## Calculated surface energy and band gap of films with (11-20) faces that contain sulfur

Listed: surface energy and band gap of 19 films with (11-20) faces that contain sulfur. All values were calculated with PBEsol in VASP.

\begin{tabular}{lrrrr}
\hline
crystal & crystal structure & film & surface energy (J/m²) & band gap (eV) \\
\hline
InAgS2(11-20) & P3m1 & 4.1 Å & 0.23 & 1.964 \\
Mg3HgTe3S(11-20) & P3m1 & 11.1 Å & 0.25 & 1.457 \\
ZnAlPS(11-20) & R3m & 13.4 Å & 0.75 & 1.686 \\
MgCd3Te2S2(11-20) & R3m & 10.8 Å & 0.28 & 1.296 \\
Ga4CdSb4S(11-20) & R3m & 4.3 Å & 0.43 & 1.163 \\
Hg5Se2S3(11-20) & R3m & 8.5 Å & 0.18 & 0.775 \\
Zn4Se3S(11-20) & R3m & 7.9 Å & 0.41 & 2.040 \\
ZnHgSeS(11-20) & P3m1 & 8.0 Å & 0.15 & 1.290 \\
Mg2SeS(11-20) & R-3m & 7.5 Å & 0.84 & 1.503 \\
In2CS(11-20) & P3m1 & 7.6 Å & 0.83 & 0.494 \\
Zn3BeSeS3(11-20) & R3m & 9.4 Å & 0.40 & 2.397 \\
GaCuSO(11-20) & P3m1 & 6.9 Å & 0.02 & 0.000 \\
Pb5SeS4(11-20) & R-3m & 6.3 Å & 0.62 & 0.000 \\
KBiS2(11-20) & R-3m & 6.1 Å & 0.58 & 0.819 \\
ZnCdSeS(11-20) & P3m1 & 4.0 Å & 0.32 & 2.550 \\
CdPb3S4(11-20) & R-3m & 8.2 Å & 0.33 & 1.459 \\
GaCuTeS(11-20) & R3m & 4.0 Å & 0.27 & 1.685 \\
MgZnSeS(11-20) & R3m & 10.0 Å & 0.47 & 2.279 \\
Hg2TeS(11-20) & R3m & 6.6 Å & 0.17 & 0.764 \\
\hline
\end{tabular}

The surface energy does not follow the band gap in any clear way here. The surface energy ranges from 0.02 J/m² for GaCuSO(11-20) to 0.84 J/m² for Mg2SeS(11-20).